## Computed density, maximum zone-centre phonon frequency without LO shift and minimum optical phonon frequency across crystals that contain tantalum

The table below lists the density, maximum zone-centre phonon frequency without LO shift and minimum optical phonon frequency of 8 crystals that contain tantalum. All values were calculated with PET-OMat-S in UPET 0.3.1.

```
crystal    structure  density (g/cm³)  max. phonon at Γ, no LO shift (cm⁻¹)  min. optical phonon at Γ (cm⁻¹)
TaVGe         I4/mmm             10.2                                259.43                            91.05
Ta2NbN3         P3m1             10.3                                665.54                           −35.38
ZrTa3C4         Pmm2             11.8                                629.44                            51.52
Ta2NbPO10         Pm              5.7                               1238.74                          −501.58
TaWN2           Pmm2             15.3                                591.47                           142.22
TaMo2CN2          Cm             10.8                                672.77                           194.68
ScTaO4        Cmc2_1              6.1                                940.71                            48.47
Li2TaPO6        P4/m              5.5                                924.76                          −532.13
```

The minimum optical phonon frequency spans a range from −532.13 cm⁻¹ for Li2TaPO6 up to 194.68 cm⁻¹ for TaMo2CN2, which mark the lowest and highest values in the set. The density mostly follows the minimum optical phonon frequency. Crystals whose minimum optical phonon frequency is higher generally show a higher density. TaVGe runs against this trend. Its minimum optical phonon frequency is higher than that of Ta2NbN3 (91.05 cm⁻¹ against −35.38 cm⁻¹), yet its density is lower (10.2 g/cm³ against 10.3 g/cm³). Negative values in this phonon table are how imaginary frequencies are listed. If one appears, the crystal is not stable in the structure given here.